# Calculated values: elastic constant C44, elastic constant C11 and longitudinal speed of sound of crystals of space group I-42d

Listed here are 13 crystals of space group I-42d together with their elastic constant C44, elastic constant C11 and longitudinal speed of sound. All values were obtained from MACE-MPA-0 calculations carried out in MACE.

```json
[
  {"crystal": "InSn3", "C44 (GPa)": 4, "C11 (GPa)": 56.34, "longitudinal speed of sound (km/s)": 2.683},
  {"crystal": "GeS2", "C44 (GPa)": 21, "C11 (GPa)": 43.08, "longitudinal speed of sound (km/s)": 3.747},
  {"crystal": "CdGeAs2", "C44 (GPa)": 25, "C11 (GPa)": 78.56, "longitudinal speed of sound (km/s)": 3.884},
  {"crystal": "Ga2GeS", "C44 (GPa)": 27, "C11 (GPa)": 87.03, "longitudinal speed of sound (km/s)": 4.446},
  {"crystal": "AlAgS2", "C44 (GPa)": 25, "C11 (GPa)": 77.24, "longitudinal speed of sound (km/s)": 4.686},
  {"crystal": "CdGeP2", "C44 (GPa)": 30, "C11 (GPa)": 99.51, "longitudinal speed of sound (km/s)": 4.696},
  {"crystal": "Ga2SiS", "C44 (GPa)": 31, "C11 (GPa)": 100.26, "longitudinal speed of sound (km/s)": 5.122},
  {"crystal": "BePbN2", "C44 (GPa)": 95, "C11 (GPa)": 230.74, "longitudinal speed of sound (km/s)": 5.440},
  {"crystal": "CdGeN2", "C44 (GPa)": 95, "C11 (GPa)": 209.61, "longitudinal speed of sound (km/s)": 5.918},
  {"crystal": "MgSnN2", "C44 (GPa)": 87, "C11 (GPa)": 176.78, "longitudinal speed of sound (km/s)": 6.639},
  {"crystal": "B2TeC", "C44 (GPa)": 140, "C11 (GPa)": 293.65, "longitudinal speed of sound (km/s)": 7.487},
  {"crystal": "LiBS2", "C44 (GPa)": 54, "C11 (GPa)": 140.91, "longitudinal speed of sound (km/s)": 7.593},
  {"crystal": "B2CS", "C44 (GPa)": 163, "C11 (GPa)": 321.18, "longitudinal speed of sound (km/s)": 11.143}
]
```

At 11.143 km/s, B2CS has the highest longitudinal speed of sound in the table, and InSn3, at 2.683 km/s, has the lowest. A higher elastic constant C44 tends to go with a higher longitudinal speed of sound, although the relation is not strict. The tendency does not hold for BePbN2 and LiBS2: BePbN2 has the higher elastic constant C44 of the two, 95 GPa against 54 GPa, but its longitudinal speed of sound, 5.440 km/s, is lower than that of LiBS2, 7.593 km/s. Averaged over the 3 crystals that contain boron, the longitudinal speed of sound is 8.741 km/s. The remaining crystals give a mean of 4.726 km/s. For the series CdGeN2 5.918 km/s, CdGeP2 4.696 km/s, CdGeAs2 3.884 km/s, whose members differ only in one element taken from successive periods of the same group, the longitudinal speed of sound decreases at every step.